Calculated density, lattice parameter a and minimum direct gap for crystals of space group I4_1/a

With r2SCAN+D3(BJ) in the unnamed code, we calculate the density, lattice parameter a and minimum direct gap of 6 crystals of space group I4_1/a and list them below. The formula gives the mean atomic mass directly, independent of the calculations.

| crystal | density (g/cm³) | a (Å) | mean atomic mass (u) | minimum direct gap (eV) |
|---|---|---|---|---|
| LuSbO4 | 8.3 | 5.1344 | 60 | 3.091 |
| GeSnS4 | 3.7 | 5.1160 | 53 | 1.648 |
| LuNbO4 | 7.8 | 5.1195 | 55 | 4.305 |
| SiGeS4 | 2.9 | 4.8285 | 38 | 1.748 |
| LuBiO4 | 9.9 | 5.2485 | 75 | 1.186 |
| SiGeO4 | 4.2 | 4.1273 | 27 | 4.510 |

Of all entries, LuBiO4 shows the largest lattice parameter a (5.2485 Å), while SiGeO4 shows the smallest lattice parameter a (4.1273 Å). Ordering by mean atomic mass and ordering by lattice parameter a give the same sequence, without exception. Splitting the table, we find a mean lattice parameter a of 4.6906 Å among the 3 crystals that contain germanium and 5.1675 Å among the remaining ones.